Calculated work function and mean nearest-neighbour distance of 10 films with (010) faces that contain germanium. Method r2SCAN, program unnamed.

```
crystal,crystal structure,film,work function (eV),mean nearest-neighbour distance (Å)
Ni2PtRuSi2Ge2(010),–,"12 Å, Ru at the surface",4.4,2.332
Ti2SiGe(010),C2/m,3.6 Å,3.8,2.609
Ti4PtSi2Ge(010),–,"7 Å, Pt at the surface",4.1,2.552
AuPdGe4Sn4(010),–,"12 Å, Ge at the surface",4.5,2.732
Ni2PdPtSi2Ge2(010),–,"12 Å, Pd at the surface",4.3,2.354
Ni8Si2GeSn(010),–,"10 Å, Sn at the surface",4.6,2.321
Th2SiGe(010),Pmc2_1,17.6 Å,3.3,2.893
Ti4Si2GePb(010),–,"7 Å, Pb at the surface",4.2,2.637
Th3ScSi2Ge2(010),–,"12 Å, Sc at the surface",3.7,2.820
W2Si3Ge(010),Amm2,9.2 Å,4.3,2.519
```

Work function ranges from 3.3 eV for Th2SiGe(010) to 4.6 eV for Ni8Si2GeSn(010). On the whole, the larger the mean nearest-neighbour distance, the smaller the work function. For AuPdGe4Sn4(010) the mean nearest-neighbour distance is larger than for Ti4PtSi2Ge(010) (2.732 Å, 2.552 Å), but the work function is larger (4.5 eV, 4.1 eV). Crystals that contain nickel (3 of them) average 4.4 eV in work function, against 4.0 eV for the others.